The values below are calculated with RPBE in SIESTA 5.4.2 and cover the band gap and effective electron mass of 15 crystals of space group Cm. The structures come from a prior relaxation with PBE. The mean atomic mass follows from the formula alone and is not a result of the calculations.

| crystal | mean atomic mass (u) | band gap (eV) | electron mass (mₑ) |
|---|---|---|---|
| Sc2TiSiO7 | 25 | 4.0 | 3.140 |
| ZnBe5O6 | 17 | 4.2 | 0.559 |
| Y2SiGeO7 | 36 | 4.6 | 0.503 |
| Na3Ag3Au2Se4 | 92 | 0.8 | 0.406 |
| YSc4Al2InN8 | 34 | 2.3 | 0.372 |
| Ga2B2PN3 | 29 | 1.2 | 0.331 |
| Al2GaInO6 | 33 | 2.3 | 0.302 |
| Si7Ge3 | 41 | 0.5 | 0.265 |
| K2Na3Ag3Se4 | 66 | 1.1 | 0.265 |
| Si3Ge | 39 | 0.4 | 0.265 |
| YAl2In2N5 | 44 | 1.3 | 0.229 |
| Na3Li2Ag3Se4 | 60 | 0.5 | 0.213 |
| MgZn6O7 | 38 | 1.2 | 0.193 |
| Al4Ga4As5PN2 | 51 | 0.5 | 0.104 |
| Al2Ga2InSb5 | 92 | 0.4 | 0.026 |

The largest effective electron mass belongs to Sc2TiSiO7, with 3.140 mₑ. At the other end, the effective electron mass of Al2Ga2InSb5 is smallest, with 0.026 mₑ. In most cases, the crystal with the larger effective electron mass also has the larger band gap. The tendency does not hold for Na3Ag3Au2Se4 and YAl2In2N5. With an effective electron mass of 0.406 mₑ, Na3Ag3Au2Se4 exceeds YAl2In2N5 (0.229 mₑ) in this respect, but its band gap of 0.8 eV is smaller than that of YAl2In2N5, which is 1.3 eV. Separating the 4 crystals that contain silicon from the rest gives mean values of effective electron mass of 1.043 mₑ and 0.273 mₑ, respectively.